The minimum direct gap and effective electron mass below were calculated for 10 crystals that contain tin with PBE, using CP2K 2026.2. All crystal structures had been relaxed with another method, PBEsol, before these runs.

| crystal | structure | minimum direct gap (eV) | electron mass (mₑ) |
|---|---|---|---|
| KLaSn2O6 | P4/mmm | 1.791 | 0.2 |
| Cd2GeSnO6 | R3 | 0.874 | 0.2 |
| Sn3N4 | I-43d | 0.519 | 0.1 |
| BaCaSn2O6 | P4/mmm | 1.713 | 0.2 |
| SiGe2SnO8 | Cmmm | 1.774 | 0.2 |
| CsLiSnN2 | P-4m2 | 0.858 | 0.2 |
| Mg2GeSnN4 | Pc | 1.999 | 0.2 |
| BaCaTiSnO6 | I-4 | 2.943 | 0.7 |
| Sn2Pb4P2O13 | Imm2 | 1.459 | 0.2 |
| GeSn2N4 | Pm | 0.650 | 0.2 |

BaCaTiSnO6 has the largest minimum direct gap in the table, 2.943 eV, and Sn3N4 the smallest minimum direct gap, 0.519 eV. In most cases, a crystal with a larger minimum direct gap also has a larger effective electron mass. Mean minimum direct gap: 1.759 eV for the 6 crystals that contain oxygen, 1.006 eV for the others.